Effective hole mass, mean nearest-neighbour distance, band gap and formation energy of crystals of three elements

This table presents the effective hole mass, mean nearest-neighbour distance, band gap and formation energy of 17 crystals of three elements. The values were computed with LDA using the unnamed code.

```
crystal          structure  hole mass (mₑ)  mean nearest-neighbour distance (Å)  band gap (eV)  formation energy (eV/atom)
HfSiO4            I4_1/amd             2.3                                 1.70          5.413                      -3.551
ThSiO4            I4_1/amd             1.2                                 1.75          5.029                      -3.704
ScAlO3                 R3c             1.1                                 1.89          4.751                      -3.631
LiScO2            P6_3/mmc             1.1                                 1.83          3.871                      -3.143
LaScO3                C2/m             2.2                                 2.09          3.093                      -3.735
Pb4ICl7                 Pm             1.6                                 2.88          2.936                      -1.284
PbTiO3    cubic perovskite             0.4                                 2.10          1.512                      -2.617
ZrPI                  P3m1             0.7                                 2.67          1.276                      -1.004
Al5As3P2               R3m             0.3                                 2.39          1.236                      -0.519
Sc3In2N5              R-3m             0.4                                 2.23          1.102                      -1.336
AlInP2                 R3m             0.3                                 2.40          1.095                      -0.384
Ga2AsP                 R3m             0.1                                 2.36          1.027                      -0.359
B4PN3                   Cm             0.3                                 1.61          0.993                      -0.785
Zr3SiO8             P4/mmm             1.1                                 2.12          0.686                      -3.236
GaInN2               P-3m1             0.6                                 2.05          0.608                      -0.179
K3NaGa6               I4mm             0.5                                 2.78          0.427                      -0.166
Pd2AsP3                 P1             0.5                                 2.26          0.358                      -0.442
```

At the upper end of the range of effective hole masses stands HfSiO4 with 2.3 mₑ, and at the lower end Ga2AsP with 0.1 mₑ. A larger effective hole mass is usually accompanied by a lower formation energy in this table. Not every crystal fits. GaInN2 has a larger effective hole mass than B4PN3 (0.6 mₑ against 0.3 mₑ), but a higher formation energy (-0.179 eV/atom against -0.785 eV/atom). A further counterexample is provided by K3NaGa6 and Al5As3P2. Although the effective hole mass of K3NaGa6 is larger (0.5 mₑ against 0.3 mₑ), its formation energy is higher, at -0.166 eV/atom as opposed to -0.519 eV/atom for Al5As3P2. For the 7 crystals that contain oxygen, the effective hole mass averages 1.3 mₑ. The other crystals have a mean value of 0.5 mₑ.